# Transverse speed of sound, density, lattice parameter c and mean nearest-neighbour distance in crystals of space group C222, calculated values

The table holds 6 crystals of space group C222. It lists their transverse speed of sound, density, lattice parameter c and mean nearest-neighbour distance. LAMMPS was used to compute these with Stillinger-Weber.

```
crystal       transverse speed of sound (km/s)  density (g/cm³)  c (Å)  mean nearest-neighbour distance (Å)
ZnCd3HgTe4Se                               1.8            6.296  6.308                                2.685
Hg6Te4SeS                                  1.4            8.100  6.285                                2.684
Hg5TeSe2S2                                 1.5            8.053  6.056                                2.607
Cd6TeSeS4                                  2.6            5.229  5.963                                2.568
ZnCdHgSe3                                  2.0            6.530  5.928                                2.548
Zn6Te4SeS                                  2.3            5.398  5.900                                2.522
```

The transverse speed of sound ranges from 1.4 km/s to 2.6 km/s. The low end is Hg6Te4SeS. The high end is Cd6TeSeS4. Crystals with a higher transverse speed of sound mostly have a lower density. This is a tendency, not a strict rule. ZnCdHgSe3 and ZnCd3HgTe4Se go against this tendency. ZnCdHgSe3 has the higher transverse speed of sound, 2.0 km/s against 1.8 km/s. Yet its density is higher, 6.530 g/cm³ against 6.296 g/cm³. Consider the 3 crystals that contain cadmium. On average their transverse speed of sound is 2.1 km/s. The other crystals average 1.7 km/s.